The values in the table were obtained from PET-MAD-S 1.6+D3(BJ) calculations in UPET and cover the density, elastic constant C11 and Poisson's ratio of 10 crystals that contain calcium. The results did not tell us which of these crystals can actually be made, and some of them have so far existed only on paper.

```
crystal                    density (g/cm³)  C11 (GPa)  Poisson's ratio
CaMoN2 (P6_3/mmc)                      6.1      435.4            0.210
CaSe (rock salt)                       3.8      119.7            0.221
BaSrCa2N2Cl2 (R3m)                     3.9      102.7            0.228
CsRb4Ca2As3 (I4/mmm)                   3.6       43.6            0.237
CaAlSbO (P6_3mc)                       4.1      118.3            0.252
CaAlBiO (P6_3mc)                       5.5      111.3            0.253
BaCaNCl (R3m)                          4.2       88.5            0.257
RbCaF3 (cubic perovskite)              3.5      122.8            0.288
Ca2NF (P-3m1)                          3.1      149.9            0.301
CaPbF4 (R-3m)                          5.8      114.3            0.332
```

- The Poisson's ratio ranged from 0.210 for CaMoN2 to 0.332 for CaPbF4, so these two crystals had the lowest and the highest Poisson's ratio in the set.
- In this table, the Poisson's ratio and the density showed no clear relation.
- We compared the 3 crystals that contain fluorine with the rest: their mean Poisson's ratio was 0.307, compared with 0.237 for the others.